In what follows, 16 phosphorus-doped crystals are compared by their distance to the site's neighbours and change in volume per atom, all calculated with r2SCAN in the unnamed code.

```
crystal    crystal structure                     defect  mean distance to neighbours (Å)  change in volume (%)
SrTiO3      cubic perovskite  P-doped, cell of 40 atoms                             1.76                  -2.4
ScB2                  P6/mmm  P-doped, cell of 24 atoms                             1.94                   2.6
CoPtO2                  R-3m  P-doped, cell of 28 atoms                             2.06                   3.4
SrCaRu2O6               Amm2  P-doped, cell of 30 atoms                             2.02                   4.9
HgTe             zinc blende  P-doped, cell of 32 atoms                             2.75                   0.2
RuB2                    Pmmn  P-doped, cell of 24 atoms                             2.04                   3.7
Si3Ge3SnC               Pmm2  P-doped, cell of 32 atoms                             2.39                   3.0
VSiC2                   P3m1  P-doped, cell of 48 atoms                             1.83                  -0.3
Ti2C                    R-3m  P-doped, cell of 36 atoms                             2.32                   2.2
AlB2                  P6/mmm  P-doped, cell of 72 atoms                             1.86                   2.5
Nb3Te                  Pm-3n  P-doped, cell of 32 atoms                             2.86                  -1.5
Mg2ZnCdO4               P3m1  P-doped, cell of 32 atoms                             2.31                   3.3
AlAs             zinc blende  P-doped, cell of 54 atoms                             2.52                   0.3
SnO2                    Pbcn  P-doped, cell of 24 atoms                             2.19                   7.9
V5S4                    I4/m  P-doped, cell of 27 atoms                             2.40                   0.2
Si5Ge6Pb                P3m1  P-doped, cell of 36 atoms                             2.53                  -0.3
```

With 2.86 Å, P-doped Nb3Te has the largest distance to the site's neighbours in the table, and P-doped SrTiO3 has the smallest, at 1.76 Å. Here the distance to the site's neighbours and the change in volume per atom appear to vary independently of each other. The 3 crystals that contain boron have a mean distance to the site's neighbours of 1.95 Å, the others one of 2.30 Å.